Crystals of space group R3 compared by band gap and maximum atomic spin moment

Using GPAW with r2SCAN, we computed the band gap and maximum atomic spin moment of 14 crystals of space group R3. The table summarizes the results. The mean atomic mass column is taken from the formulas rather than computed.

| crystal | mean atomic mass (u) | band gap (eV) | max. spin moment of an atom (μB) |
|---|---|---|---|
| Hf2ZnCuO6 | 58.19 | 0.00 | 0.677 |
| Fe3SO6 | 29.56 | 0.00 | 3.790 |
| ZnCuSn2O6 | 46.23 | 0.00 | 0.680 |
| Ta2VMoO6 | 60.48 | 0.00 | 2.097 |
| TaV2MoO6 | 47.48 | 0.00 | 1.785 |
| Cr4Se3S3 | 54.11 | 0.46 | 2.768 |
| Sc2TiBiO6 | 44.28 | 0.59 | 0.272 |
| TiCo2SnO6 | 38.04 | 1.14 | 2.617 |
| AlFe2BiO6 | 44.36 | 1.37 | 3.946 |
| Ni3TeO6 | 39.97 | 1.58 | 1.690 |
| BaTiFe2O6 | 39.29 | 1.60 | 3.929 |
| AlFeBi2O6 | 59.68 | 1.82 | 4.069 |
| SrHfFe2O6 | 47.38 | 1.84 | 3.958 |
| LaFeBi2O6 | 70.87 | 2.00 | 4.053 |

The largest maximum atomic spin moment in the table belongs to AlFeBi2O6 (4.069 μB), the smallest to Sc2TiBiO6 (0.272 μB). Looking across the table, band gap and maximum atomic spin moment mostly move together, a larger band gap usually meaning a larger maximum atomic spin moment. Compare Ni3TeO6 and Fe3SO6: Ni3TeO6 has the larger band gap, 1.58 eV against 0.00 eV, yet its maximum atomic spin moment of 1.690 μB is smaller than the 3.790 μB found for Fe3SO6. The 6 crystals that contain iron have a mean maximum atomic spin moment of 3.958 μB, the others 1.573 μB.